## Films that contain tantalum compared by surface energy and mean nearest-neighbour distance

The table below lists the calculated surface energy and mean nearest-neighbour distance of 16 films that contain tantalum. All values were obtained with r2SCAN in the unnamed code.

```
crystal          crystal structure    film  surface energy (J/m²)  mean nearest-neighbour distance (Å)
LaTaSi2O8(100)               I-4m2   6.9 Å                   0.58                               1.7242
SrTa2O6(11-20)               P-31m   5.3 Å                   0.84                               1.9418
HfTa2Nb2C5(010)               Imm2   4.5 Å                   1.82                               2.1521
HfTaNbC3(110)                 I4mm   4.5 Å                   1.85                               2.1743
Y4TaN5(110)                     I4   5.3 Å                   1.90                               2.1715
Sc2Ta2GaAs(110)               F222   6.8 Å                   1.98                               2.7012
TaNbN(100)                  P4/nmm   4.7 Å                   2.65                               2.0708
Ta8W(100)                   I4/mmm  19.6 Å                   2.69                               2.7786
Ta2AlC(10-10)             P6_3/mmc   5.3 Å                   2.85                               2.2804
Ta3WMo2(110)                P4/mmm   9.0 Å                   2.94                               2.7293
Ta8Au(110)                  I4/mmm  13.6 Å                   3.00                               2.8147
TaW(010)                      Cmmm   6.9 Å                   3.04                               2.7449
TaNbN2(110)                 Cmc2_1   8.2 Å                   3.11                               2.1153
TaNbC2(11-20)                 R-3m   9.4 Å                   3.28                               2.1551
TaMoN(101)                  P4/nmm  11.4 Å                   3.44                               2.1432
Mg2TaN3(010)                  C2/m   4.6 Å                   3.76                               2.0660
```

At the upper end of the mean nearest-neighbour distance column stands Ta8Au(110) with 2.8147 Å. At the lower end stands LaTaSi2O8(100) with 1.7242 Å. No clear connection between the mean nearest-neighbour distance and the surface energy can be seen in these data. A similar mean nearest-neighbour distance does not imply a similar surface energy here. For HfTaNbC3(110) the mean nearest-neighbour distance is 2.1743 Å and the surface energy 1.85 J/m², for TaMoN(101) the mean nearest-neighbour distance is 2.1432 Å and the surface energy 3.44 J/m².